Here we compare 10 point defects in crystals that contain zinc. We calculate their change in volume per atom, distance to the site's neighbours and maximum gap near the Fermi level with WC, using SIESTA.

| crystal | crystal structure | defect | change in volume (%) | mean distance to neighbours (Å) | max. gap near the Fermi level (eV) |
|---|---|---|---|---|---|
| ZnHgS2 | P6_3mc | Ga-doped, cell of 32 atoms | −0.3 | 2.3610 | 0.319 |
| Mg3Zn2O5 | Immm | 10% As | 13.2 | 2.5254 | 0.916 |
| Zn4CdS5 | I-4m2 | 25% Li | 1.3 | 2.4445 | 2.107 |
| ZnO | zinc blende | 25% H | −2.3 | 1.9020 | 2.128 |
| ZnSnO3 | R-3 | 25% Ta | 0.4 | 2.0157 | 1.379 |
| Zn8SeS7 | P3m1 | 14.3% Cl | 3.5 | 2.6123 | 0.738 |
| ZnCd4Se5 | I-4m2 | 10% P | −1.5 | 2.5030 | 0.591 |
| Zn4SeS3 | Pm | 12.5% Ga | 2.9 | 2.4960 | 1.159 |
| Mg3ZnO4 | Cm | 16.7% Al, −1.5% biaxial strain in the (11-20) plane | −0.1 | 1.8442 | 1.585 |
| ZnCdC2O6 | R-3 | 12.5% Ga | 2.5 | 1.8023 | 2.975 |

The distance to the site's neighbours and the maximum gap near the Fermi level mostly move in opposite directions in this table. The tendency fails for Mg3Zn2O5 with 10% As against Ga-doped ZnHgS2: the distance to the site's neighbours of Mg3Zn2O5 with 10% As is larger (2.5254 Å versus 2.3610 Å), and still its maximum gap near the Fermi level is larger (0.916 eV versus 0.319 eV). Likewise, Zn4CdS5 with 25% Li has a larger distance to the site's neighbours than ZnSnO3 with 25% Ta (2.4445 Å against 2.0157 Å), and still its maximum gap near the Fermi level of 2.107 eV is larger than the 1.379 eV we compute for ZnSnO3 with 25% Ta.